For this part of the report, 8 crystals of space group P2/m that contain platinum were calculated with PBEsol in the unnamed plane-wave code, and their density, net spin moment per atom and lattice parameter a are given in the table.

| crystal | density (g/cm³) | net moment per atom (μB) | a (Å) |
|---|---|---|---|
| MgCoPt2O4 | 10.62 | 0.033 | 4.95 |
| Fe9CoPt2 | 10.92 | 2.219 | 5.02 |
| Co3Ni4Pt | 11.38 | 1.006 | 5.02 |
| Fe3Ni4Pd3Pt2 | 12.13 | 1.161 | 5.26 |
| Mn4Fe3Pd3Pt2 | 11.26 | 1.930 | 5.34 |
| Fe3Cu4Pd3Pt2 | 12.00 | 0.944 | 5.34 |
| Fe3Ag4Pd3Pt2 | 12.27 | 0.958 | 5.58 |
| MnFe4Pt5 | 15.34 | 1.671 | 6.55 |

When the crystals were compared, those with a larger lattice parameter a mostly also had a higher density. An exception to this was Mn4Fe3Pd3Pt2: its lattice parameter a (5.34 Å) was larger than that of Fe3Ni4Pd3Pt2 (5.26 Å), but its density (11.26 g/cm³) was lower than that of Fe3Ni4Pd3Pt2 (12.13 g/cm³). The 3 crystals that contain cobalt had a mean lattice parameter a of 5.00 Å, while the mean for the remaining crystals was 5.61 Å. The lattice parameter a ranged from 4.95 Å for MgCoPt2O4 to 6.55 Å for MnFe4Pt5.